Calculated band gaps of crystals of space group Pnma

Calculations with LDA in FLEUR MaX-R8.1 provided the band gaps of the 8 crystals of space group Pnma listed here. Before these calculations, all structures had been relaxed with PBE+D3(BJ). Only the chemical formula is needed for the mean atomic mass, so it is not a result of the calculations. The band gaps obtained with LDA are typically smaller than those measured.

| crystal | mean atomic mass (u) | band gap (eV) |
|---|---|---|
| Bi2S3 | 102.8 | 1.09 |
| Sb2S3 | 67.9 | 1.11 |
| BiSI | 122.6 | 1.58 |
| Sb2Se3 | 96.1 | 0.70 |
| HgO | 108.3 | 1.06 |
| BiSeCl | 107.8 | 1.50 |
| BiSCl | 92.2 | 1.65 |
| BaCl2 | 69.4 | 4.78 |

A plot of the band gap against the mean atomic mass would show no clear trend for this set. In this set, Sb2Se3 has the smallest band gap, 0.70 eV, and BaCl2 the largest, 4.78 eV.